### A table of band gaps for crystals that contain oxygen

This table gives calculated values of band gaps for 10 crystals that contain oxygen. The calculations were done with PBE+D3 in GPAW 26.7.0. Note for beginners: the structures were not relaxed with the same method. That step was done beforehand with PBE+D3(BJ). Bear in mind that the mean atomic mass needs no calculation of this kind, since it comes straight from the formula.

| crystal | structure | mean atomic mass (u) | band gap (eV) |
|---|---|---|---|
| AgAuI2O8 | R3m | 57.2 | 0.0 |
| Zn3CdSn2O6 | Pmm2 | 53.5 | 0.3 |
| SnPbO2 | P4/nmm | 89.5 | 0.5 |
| MgSn3O4 | Cm | 55.6 | 1.2 |
| ZnSnO2 | Cm | 54.0 | 1.2 |
| ZnSnO2 | P4mm | 54.0 | 1.5 |
| MgSnO2 | Cm | 43.8 | 2.4 |
| MgZnH4O4 | C2/m | 15.8 | 3.0 |
| MgZnH4O4 | P2/m | 15.8 | 3.2 |
| H2O | I4_1/amd | 6.0 | 5.4 |

There is a tendency here: the larger the band gap, the lower the mean atomic mass. It does not hold for every pair. Compared with Zn3CdSn2O6, MgSn3O4 has the larger band gap (1.2 eV against 0.3 eV), yet its mean atomic mass of 55.6 u is higher than the 53.5 u of Zn3CdSn2O6.

The band gap ranges from 0.0 eV for AgAuI2O8 up to 5.4 eV for H2O. Among the crystals in the table, 3 contain hydrogen. Their mean band gap is 3.9 eV, whereas the mean for the others is 1.0 eV.